## Table: maximum zone-centre phonon frequency without LO shift and transverse speed of sound of crystals that contain indium

Entries: 17 crystals that contain indium. Columns: maximum zone-centre phonon frequency without LO shift and transverse speed of sound, as calculated with MACE-MPA-0 in MACE.

```
crystal      structure  max. phonon at Γ, no LO shift (cm⁻¹)  transverse speed of sound (km/s)
CaIn3       Cu3Au type                                158.63                               1.7
La3InN           Pm-3m                                170.27                               2.2
In3Pd8Bi         P-6m2                                173.94                               1.4
GaIn3Sb4            Cm                                189.30                               1.9
In2Ni3Au2           Cm                                199.86                               1.4
Mg14InSb         P-6m2                                217.68                               2.4
In2AsP           F-43m                                308.07                               2.2
AlIn5As6            Cm                                323.49                               2.1
ScInBi2O6           R3                                575.63                               2.2
ScIn2BiO6        P-3m1                                577.31                               2.7
Y2GaInN4            Pm                                581.65                               2.7
LuIn2BiO6        P-3m1                                603.64                               2.5
Sc4InN5           R-3m                                606.09                               5.0
Sc4GaInN6           Pm                                612.41                               4.4
CaIn2C2           P2/m                                637.73                               2.3
AlIn3Cu4O8        P2/m                                675.39                               2.6
AlGaInN3            Cm                                678.90                               3.9
```

AlGaInN3 has the highest maximum zone-centre phonon frequency without LO shift (678.90 cm⁻¹), CaIn3 the lowest (158.63 cm⁻¹). The transverse speed of sound and the maximum zone-centre phonon frequency without LO shift tend to rise together, with some exceptions.

Not every pair follows this. For ScIn2BiO6 the transverse speed of sound is 2.7 km/s, for CaIn2C2 it is 2.3 km/s, yet the maximum zone-centre phonon frequency without LO shift of ScIn2BiO6, at 577.31 cm⁻¹, is lower than the 637.73 cm⁻¹ of CaIn2C2. In2Ni3Au2 and La3InN give one more exception. Although the transverse speed of sound of La3InN is higher (2.2 km/s compared with 1.4 km/s), the maximum zone-centre phonon frequency without LO shift of La3InN is lower: 170.27 cm⁻¹ compared with 199.86 cm⁻¹ for In2Ni3Au2. Averaged over the 4 crystals that contain oxygen, the maximum zone-centre phonon frequency without LO shift is 607.99 cm⁻¹, against 373.69 cm⁻¹ for the remaining ones.